Calculated electron affinity, minimum direct gap and ionisation energy of films with (110) faces

The following values of electron affinity, minimum direct gap and ionisation energy for 12 films with (110) faces are calculated, not measured. The calculations used PBE+D3(BJ) as implemented in VASP. Before these calculations, the structures had been relaxed using PBE.

```
crystal       crystal structure    film  electron affinity (eV)  minimum direct gap (eV)  ionisation energy (eV)
Na2ClF(110)              P4/mmm  13.3 Å                    1.72                    4.972                     6.7
LaSO(110)                  Cmce  10.9 Å                    1.89                    1.937                     3.7
Na2HgO2(110)             I4/mmm   9.8 Å                    2.88                    1.951                     4.8
SrCa2F6(110)               Immm  13.0 Å                    1.36                    6.513                     7.8
AgGaS2(110)               I-42d  10.2 Å                    4.36                    1.623                     6.0
AlN(110)            zinc blende   9.3 Å                    3.13                    2.818                     5.7
InAs(110)           zinc blende  13.1 Å                    4.36                    0.489                     4.9
MgO(110)              rock salt  10.5 Å                    2.64                    2.015                     4.7
CdTe(110)           zinc blende  11.7 Å                    4.01                    1.258                     5.3
InAgSe2(110)              I-42d   4.4 Å                    4.05                    1.938                     5.9
SnSeS(110)                 Imma   8.1 Å                    5.16                    0.670                     5.8
CaO(110)              rock salt   5.1 Å                    1.90                    1.357                     3.3
```

The minimum direct gap and the electron affinity tend to move in opposite directions across the table. AlN(110) does not follow this pattern: its electron affinity is larger than that of LaSO(110) (3.13 eV against 1.89 eV), yet its minimum direct gap is larger (2.818 eV against 1.937 eV).

Comparing InAgSe2(110) with CaO(110) gives a further exception. Although the electron affinity is larger for InAgSe2(110) (4.05 eV) than for CaO(110) (1.90 eV), the minimum direct gap of InAgSe2(110) (1.938 eV) is larger than that of CaO(110) (1.357 eV). The minimum direct gap ranges from 0.489 eV for InAs(110) to 6.513 eV for SrCa2F6(110).